We report here the mean nearest-neighbour distance and density of 9 crystals of the NiAs type, as calculated at the AM05 level in SIESTA. Mean atomic masses were computed from the chemical formulae and do not depend on the calculations.

| crystal | mean atomic mass (u) | mean nearest-neighbour distance (Å) | density (g/cm³) |
|---|---|---|---|
| TaN | 97.5 | 2.199 | 15.46 |
| MnBi | 132.0 | 2.821 | 10.02 |
| NbN | 53.5 | 2.221 | 8.34 |
| CoAs | 66.9 | 2.384 | 8.32 |
| InN | 64.4 | 2.363 | 8.13 |
| PbSe | 143.1 | 3.098 | 8.03 |
| PbTe | 167.4 | 3.265 | 8.02 |
| NiAs | 66.8 | 2.425 | 7.93 |
| MnTe | 91.3 | 2.798 | 6.93 |

Broadly speaking, the mean atomic mass follows the mean nearest-neighbour distance: where one is larger, the other is usually higher. This tendency is not without exceptions. NiAs has a larger mean nearest-neighbour distance than TaN (2.425 Å against 2.199 Å), yet its mean atomic mass is lower (66.8 u against 97.5 u). Of the crystals considered, PbTe has the largest mean nearest-neighbour distance, at 3.265 Å, whereas TaN, at 2.199 Å, has the smallest.